We ran PBE+D3(BJ) calculations in VASP 6.6.1 for 12 point defects in crystals that contain sulfur, and the table gives their change in volume per atom and distance to the site's neighbours.

```
crystal     crystal structure                                                               defect  change in volume (%)  mean distance to neighbours (Å)
WMo3Se2S6                P3m1                                            P-doped, cell of 36 atoms                  -0.5                            2.414
W2Mo2TeS7                P3m1                                           Nb-doped, cell of 36 atoms                   0.3                            2.449
MoSeS                      Cm                                                               25% Br                   2.5                            2.656
W2SeS3                   P3m1                                                             5.56% Cl                  -0.1                            2.501
W3MoS8                   Pmm2                                            P-doped, cell of 24 atoms                  -0.9                            2.417
Ga3InSe3S                P3m1                                           Pb-doped, cell of 32 atoms                   1.2                            2.773
ZrHf2Se2S4               C2/m                                                               25% As                  -1.9                            2.679
Sn2TeS3                  P3m1                                            I-doped, cell of 24 atoms                   1.5                            3.119
PdS2                     Pbca                                                             12.5% Au                   0.6                            2.445
CrMoSe2S2                P3m1                                                              12.5% I                   1.9                            2.771
MoTeS                   P-3m1  P-doped, −0.8% biaxial strain in the (0001) plane, cell of 24 atoms                  -0.9                            2.401
Hf2TeSe2S                P3m1                                            I-doped, cell of 24 atoms                   3.3                            2.943
```

The change in volume per atom ranges from -1.9 % for ZrHf2Se2S4 with 25% As up to 3.3 % for I-doped Hf2TeSe2S. There is a tendency for the change in volume per atom to be larger in crystals whose distance to the site's neighbours is larger. The tendency does not hold for ZrHf2Se2S4 with 25% As and PdS2 with 12.5% Au. The distance to the site's neighbours of ZrHf2Se2S4 with 25% As is larger, at 2.679 Å against 2.445 Å, but its change in volume per atom is smaller: -1.9 % against 0.6 %. For MoSeS with 25% Br and ZrHf2Se2S4 with 25% As the distance to the site's neighbours is almost the same, 2.656 Å and 2.679 Å, but the changes in volume per atom differ clearly, at 2.5 % and -1.9 %.